Computed density of states near the Fermi level and work function in films that contain phosphorus

For 14 films that contain phosphorus, the density of states near the Fermi level and work function were calculated with r2SCAN in VASP, and the results are collected in the table. Structural relaxation was done beforehand with PBE, a different method from that of the calculations themselves.

| crystal | crystal structure | film | DOS within 0.2 eV of the Fermi level (states/eV per atom) | work function (eV) |
|---|---|---|---|---|
| LaNi2P2(100) | I4/mmm | 4.0 Å | 0.52 | 3.429 |
| In6Sb5P(10-10) | P-3m1 | 7.3 Å | 0.34 | 4.254 |
| NbMnP(010) | Pnma | 3.6 Å | 0.66 | 4.273 |
| Ni2Ir4P3(111) | – | 10 Å, Ni at the surface | 0.37 | 4.426 |
| ScP(001) | rock salt | 13.3 Å | 0.09 | 4.461 |
| TaNb5P6(010) | Imm2 | 5.0 Å | 0.84 | 4.612 |
| LaRu2P2(101) | I4/mmm | 11.4 Å | 0.64 | 4.614 |
| TaPO(010) | P2_1/c | 11.4 Å | 0.27 | 4.619 |
| MoP(11-20) | WC type | 9.7 Å | 0.82 | 4.640 |
| Ir4Ru2P3(111) | – | 10 Å, Ru at the surface | 0.71 | 4.668 |
| Li2GaPTe(110) | P4/mmm | 7.7 Å | 0.37 | 4.668 |
| TaNbAsP(010) | Imm2 | 8.5 Å | 0.68 | 4.716 |
| TaNb3AsP3(010) | Cm | 6.7 Å | 0.54 | 4.821 |
| Ir2P(111) | – | 10 Å, Ir at the surface | 0.31 | 5.004 |

The density of states near the Fermi level does not follow the work function in any clear way for these crystals. Although their work function is almost identical, at 4.640 eV for MoP(11-20) and 4.668 eV for Li2GaPTe(110), the two differ clearly in density of states near the Fermi level, with 0.82 states/eV per atom and 0.37 states/eV per atom.